# Results for crystals of three elements: birefringence and mean nearest-neighbour distance

I computed the birefringence and mean nearest-neighbour distance of 10 crystals of three elements at the PBE level with VASP, and the table below summarizes the values.

```
crystal   structure  birefringence, extraordinary less ordinary index  mean nearest-neighbour distance (Å)
Li2ICl       P4/mmm                                             -0.04                                2.795
NaNbO3          R3c                                             -0.09                                2.003
Rb2PdCl6      Fm-3m                                              0.00                                2.625
Ag3AuCl4      P-43m                                              0.00                                2.611
VCu3Se4       P-43m                                              0.00                                2.387
ScInO3     P6_3/mmc                                             -0.02                                2.106
CsGaF4        I-4m2                                              0.00                                2.025
SiGeO4          I-4                                              0.01                                1.657
NaNO3           R32                                             -0.22                                1.507
CuAg3Br4      P-43m                                              0.00                                2.577
```

In this set, the birefringence is highest for SiGeO4 and lowest for NaNO3. In this table I see no clear relation between the mean nearest-neighbour distance and the birefringence. Averaged over the 4 crystals that contain oxygen, the birefringence is -0.08. For the remaining crystals, the mean is -0.01.